For 7 point defects in crystals that contain aluminium, we calculated the maximum atomic spin moment and maximum gap near the Fermi level with PBEsol in VASP, and the results are collected below. Structures were not relaxed in these runs but taken from a prior relaxation with PBE.

| crystal | crystal structure | defect | max. spin moment of an atom (μB) | max. gap near the Fermi level (eV) |
|---|---|---|---|---|
| MgAl2O4 | Imma | Zn-doped, cell of 28 atoms | 0.13 | 3.9 |
| Al2GaP3 | Cm | Al vacancy (site 4 of 4), cell of 23 atoms | 0.21 | 1.3 |
| RbKAl2Ge2O8 | P3 | 12.5% H | 0.27 | 2.1 |
| AlF3 | Cmcm | Al vacancy (site 2 of 2), cell of 23 atoms | 0.45 | 6.6 |
| AlH3 | Pnnm | Al vacancy (site 1 of 2), cell of 47 atoms | 0.16 | 2.2 |
| CaAlF5 | C2/c | Pb-doped, cell of 28 atoms | 0.30 | 4.5 |
| AlInP2 | R3m | Pb-doped, cell of 28 atoms | 0.11 | 0.7 |

The Al vacancy in AlF3 has the largest maximum atomic spin moment in the table, at 0.45 μB, while Pb-doped AlInP2 has the smallest maximum atomic spin moment, at 0.11 μB. Crystals with a larger maximum gap near the Fermi level mostly show a larger maximum atomic spin moment as well, with some exceptions. Comparing Zn-doped MgAl2O4 and the Al vacancy in Al2GaP3 shows an exception. The maximum gap near the Fermi level is larger for Zn-doped MgAl2O4 (3.9 eV) than for the Al vacancy in Al2GaP3 (1.3 eV). The maximum atomic spin moment, however, is smaller for Zn-doped MgAl2O4 (0.13 μB) than for the Al vacancy in Al2GaP3 (0.21 μB).